For 10 crystals of three elements, the band gap, formation energy and density were calculated with r2SCAN+rVV10, using the unnamed plane-wave code. The values are collected below. The mean atomic mass is read off the formula, so it does not depend on the calculations.

```
crystal    structure  band gap (eV)  formation energy (eV/atom)  density (g/cm³)  mean atomic mass (u)
AuSnSb        Pmn2_1          0.000                      -0.103            9.524                   146
GeSb2S4          R3m          0.243                      -0.273            4.524                    63
Sn3TeS2       I4/mmm          0.000                      -0.354            5.644                    91
Ni6MoSi6      P6/mmm          0.000                      -0.467            6.849                    47
TaNi6Si4       P-6m2          0.000                      -0.527            8.383                    59
HfPdS4          P2/m          0.366                      -1.030            5.586                    69
Zr3HfSe12         Cm          0.590                      -1.229            6.064                    87
BaMoO4        I4_1/a          4.491                      -2.792            5.000                    50
Ta3VO10         Amm2          2.364                      -2.821            5.565                    54
Ba3Lu2O6      I4/mmm          2.674                      -3.341            7.294                    78
```

Crystals with a higher formation energy mostly have a smaller band gap, though not in every case. Compare GeSb2S4 and TaNi6Si4: the formation energy is -0.273 eV/atom for GeSb2S4 and -0.527 eV/atom for TaNi6Si4, while the band gap is 0.243 eV and 0.000 eV. So here the higher formation energy goes with the larger band gap.

Of the crystals in the table, AuSnSb has the highest formation energy, -0.103 eV/atom, and Ba3Lu2O6 the lowest, -3.341 eV/atom. BaMoO4 and Ta3VO10 have nearly the same formation energy, -2.792 eV/atom and -2.821 eV/atom, yet their band gaps clearly differ: 4.491 eV and 2.364 eV.